**Calculated density and Debye temperature for a set of crystals that contain arsenic**

The following table presents the density and Debye temperature of 18 crystals that contain arsenic, as calculated with PBEsol using the unnamed code.

```
crystal	structure	density (g/cm³)	elastic Debye temperature (K)
Al3Ga2AsP4	R3m	3.35	449.71
Al6SbAs4P	P3m1	3.63	368.29
AlGa2AsP2	C222_1	3.99	412.70
Al2Ga4As5P	C222	4.59	360.51
Ga3As2P	P3m1	4.96	362.22
Al2In4SbAs4P	P1	5.00	269.08
Ga6As5P	P3m1	5.14	345.02
In5As3P2	R3m	5.29	256.69
GaIn2As3	P3m1	5.50	259.40
Ga3InSb2As2	P3m1	5.52	260.08
GaIn3As4	Amm2	5.53	252.47
Ga2In2Sb3As	Cm	5.62	229.12
ZnInAsTe	R3m	5.65	228.04
CaBiAsO6	P312	5.91	407.00
Zr4As3N	Pm-3m	6.97	407.01
Ti4Co4Sb3As	P-43m	7.57	442.57
V4Fe4BiAs3	P-43m	8.38	412.86
MoAs	NiAs type	8.99	478.78
```

The density does not follow the Debye temperature in any recognizable way across the crystals listed. Among the crystals in the table, 5 contain aluminium. Their mean density is 4.11 g/cm³, compared with 6.23 g/cm³ for the remainder. The density ranges from 3.35 g/cm³ for Al3Ga2AsP4 to 8.99 g/cm³ for MoAs. With Debye temperatures of 412.70 K and 412.86 K, AlGa2AsP2 and V4Fe4BiAs3 are nearly alike in this respect. Their densities, however, are 3.99 g/cm³ and 8.38 g/cm³ respectively.